Density and mean nearest-neighbour distance of crystals of two elements

This table holds density and mean nearest-neighbour distance for 11 crystals of two elements. The values come from SCAN+rVV10 calculations in VASP. No calculation enters the mean atomic mass, which follows from the formula.

| crystal | structure | density (g/cm³) | mean atomic mass (u) | mean nearest-neighbour distance (Å) |
|---|---|---|---|---|
| PbTe | rock salt | 8.216 | 167.4 | 3.2343 |
| HgTe | rock salt | 10.183 | 164.1 | 2.9910 |
| Sb2Te3 | R-3m | 6.441 | 125.3 | 3.0416 |
| CdTe | wurtzite | 5.791 | 120.0 | 2.8125 |
| CdTe | P3_121 | 6.512 | 120.0 | 2.8291 |
| TiTe2 | R3m | 6.010 | 101.0 | 2.7824 |
| SnO | Pmn2_1 | 5.986 | 67.4 | 2.1245 |
| CoCl2 | R-3m | 3.511 | 43.3 | 2.4280 |
| GaN | wurtzite | 6.125 | 41.9 | 1.9437 |
| TiS2 | Cm | 3.210 | 37.3 | 2.4327 |
| CaF2 | fluorite | 3.240 | 26.0 | 2.3510 |

The largest mean nearest-neighbour distance belongs to PbTe, the smallest to GaN. Crystals with a larger mean nearest-neighbour distance mostly have a higher mean atomic mass. TiS2 runs against this: its mean nearest-neighbour distance is larger than that of SnO (2.4327 Å against 2.1245 Å), but its mean atomic mass is lower (37.3 u against 67.4 u).